## Crystals of space group Pm that contain tin: net spin moment per atom and volume per atom

Listed below are 6 crystals of space group Pm that contain tin. For each, the net spin moment per atom and volume per atom were obtained by calculation with PBE in VASP. With PBE, the calculated volumes tend to exceed the measured values slightly. The densities are correspondingly somewhat too low.

| crystal | net moment per atom (μB) | volume per atom (Å³) |
|---|---|---|
| Mn4Co4Si3Sn | 1.20 | 12.87 |
| CoPt7GeSn3 | 0.00 | 16.82 |
| Ti18Fe5Sn4 | 0.00 | 16.76 |
| Co2Ag3PdSn2 | 0.38 | 16.85 |
| Mn3Cu2AuSn2 | 1.18 | 15.90 |
| Mn3Ni3Sn2 | 0.56 | 14.20 |

Crystals with a larger net spin moment per atom tend to have a smaller volume per atom. A counterexample is provided by Co2Ag3PdSn2 and Ti18Fe5Sn4. The net spin moment per atom is 0.38 μB for Co2Ag3PdSn2 and 0.00 μB for Ti18Fe5Sn4, so that of Co2Ag3PdSn2 is larger. The volume per atom is 16.85 Å³ for Co2Ag3PdSn2 and 16.76 Å³ for Ti18Fe5Sn4, so that of Co2Ag3PdSn2 is larger.